The table below lists change in volume per atom and density of states near the Fermi level for 14 point defects in crystals that contain scandium, all calculated with PBEsol in the unnamed code.

| crystal | crystal structure | defect | change in volume (%) | DOS within 0.4 eV of the Fermi level (states/eV per atom) |
|---|---|---|---|---|
| Y4ScAs5 | I4/m | Ca-doped, cell of 40 atoms | 1.2 | 0.17 |
| ScAl3 | Cu3Au type | 6.25% Ti | -0.6 | 0.33 |
| ScCu2N2Cl | P-6m2 | Sr-doped, cell of 24 atoms | 3.8 | 0.78 |
| Y2Sc3N5 | R-3m | 2.86% O | -0.2 | 0.05 |
| ScTe | NiAs type | Ti-doped, +1% biaxial strain in the (0001) plane, cell of 36 atoms | -0.4 | 0.76 |
| Sc3InN2 | P6_3/mmc | 25% P | 8.2 | 0.38 |
| Mg3Sc | Cu3Au type | Cd-doped, cell of 32 atoms | -0.6 | 0.86 |
| Mg2Sc6O | Fm-3m | Li-doped, cell of 36 atoms | -0.3 | 1.18 |
| Sc5N4 | R-3m | 25% P | 11.3 | 0.37 |
| Sc3InN | Pm-3m | Zn-doped, cell of 35 atoms | -0.6 | 0.43 |
| ScAl2 | cubic Laves | Zr-doped, cell of 24 atoms | -0.4 | 0.52 |
| ScInPdPt | F-43m | Ge-doped, cell of 32 atoms | -0.9 | 0.48 |
| Sc2C | CdI2 type | Lu-doped, cell of 27 atoms | 0.8 | 0.82 |
| ScS | rock salt | Bi-doped, cell of 54 atoms | 3.2 | 0.46 |

In this set, the density of states near the Fermi level does not follow the change in volume per atom in any recognizable way.